Using VASP 6.6.1 at the r2SCAN level, the electron affinity, band gap and ionisation energy were obtained for 7 sheets that contain antimony. They are listed below. The geometries used here come from relaxations with PBE+D3(BJ).

| crystal | form | electron affinity (eV) | band gap (eV) | ionisation energy (eV) |
|---|---|---|---|---|
| SbBr3 | single layer | 4.13 | 2.766 | 6.9 |
| BiSb3Te2Se4 | single layer | 4.56 | 1.161 | 5.7 |
| Sb2Se3 | single layer | 4.29 | 1.048 | 5.3 |
| BiSb3Te6 | single layer | 4.11 | 1.028 | 5.1 |
| Bi2Sb4Te6Se3 | single layer | 4.23 | 1.000 | 5.2 |
| Sb2Te3 | parallel, Te over Te | 4.06 | 0.752 | 4.8 |
| MnBiSbTe4 | 2 layers | 3.94 | 0.560 | 4.5 |

- The electron affinity ranges from 3.94 eV for MnBiSbTe4 to 4.56 eV for BiSb3Te2Se4.
- On the whole, the ionisation energy is higher where the electron affinity is larger.
- The tendency does not hold for Sb2Se3 and SbBr3. Although Sb2Se3 has the larger electron affinity of the two (4.29 eV, 4.13 eV), its ionisation energy of 5.3 eV is lower than the 6.9 eV of SbBr3.